What we had here were 7 crystals that contain niobium, and for each of them we calculated the minimum optical phonon frequency and density with PET-MAD-S 1.6+D3(BJ), using UPET 0.3.1.

| crystal | structure | min. optical phonon at Γ (cm⁻¹) | density (g/cm³) |
|---|---|---|---|
| TaNbBi2 | Imm2 | 92.9 | 12.76 |
| NbP | I4_1md | 180.9 | 6.55 |
| Ba2YNbO6 | Fm-3m | -88.7 | 6.12 |
| LaNbO4 | I4_1/a | 76.2 | 5.86 |
| KNbO3 | cubic perovskite | -198.2 | 4.71 |
| K2TaNbS6 | Fm-3m | -93.7 | 4.01 |
| Na2TaNbS6 | Fm-3m | -108.9 | 3.83 |

NbP stood out with the highest minimum optical phonon frequency of the set, 180.9 cm⁻¹, and KNbO3 with the lowest minimum optical phonon frequency, -198.2 cm⁻¹. Crystals whose density was higher usually had a minimum optical phonon frequency that was higher as well, with some exceptions. TaNbBi2 and NbP were among the cases that broke the trend. With 12.76 g/cm³, TaNbBi2 had a density that was higher than the 6.55 g/cm³ of NbP, and still its minimum optical phonon frequency of 92.9 cm⁻¹ was lower than the 180.9 cm⁻¹ of NbP.

In the table we put up, a negative frequency stood for an imaginary one, and that meant the structure was not stable in this form.